# A table of Young's modulus, bulk modulus, longitudinal speed of sound and transverse speed of sound for crystals of space group I4_1md

This table gathers 13 crystals of space group I4_1md and gives the Young's modulus, bulk modulus, longitudinal speed of sound and transverse speed of sound of each, as PBEsol predicts them in the unnamed code.

```
crystal	Young's modulus (GPa)	bulk modulus (GPa)	longitudinal speed of sound (km/s)	transverse speed of sound (km/s)
VSiO4	375.3	274	10.19	5.70
TiNbCN	499.4	302	9.20	5.49
NbN	600.0	338	8.98	5.47
ZrNbCN	448.4	282	8.31	4.89
NbVO4	271.3	228	8.29	4.42
HfTiO4	266.7	220	7.11	3.82
HfNbCN	465.8	288	7.03	4.16
IrRuO4	277.9	293	6.73	3.30
WMoC	476.8	317	6.55	3.79
GaIrO4	261.6	240	6.51	3.36
TiWN	336.3	270	6.18	3.35
IrWO4	220.1	276	5.88	2.69
InIrO4	160.2	209	5.71	2.58
```

The highest bulk modulus belongs to NbN (338 GPa) and the lowest to InIrO4 (209 GPa). Crystals with a higher Young's modulus mostly have a higher bulk modulus as well. The trend does not hold for NbVO4 and IrWO4. The Young's modulus of NbVO4 (271.3 GPa) exceeds that of IrWO4 (220.1 GPa), while the bulk modulus of NbVO4 (228 GPa) is lower than the 276 GPa of IrWO4. Split the table in two: 7 crystals contain oxygen and average a bulk modulus of 249 GPa, and the remaining ones average 300 GPa. Here the bulk modulus follows no simple path down the group: TiNbCN 302 GPa, ZrNbCN 282 GPa, HfNbCN 288 GPa. Some of these crystals exist only on paper, and calculations of this kind do not reveal which of them can be made.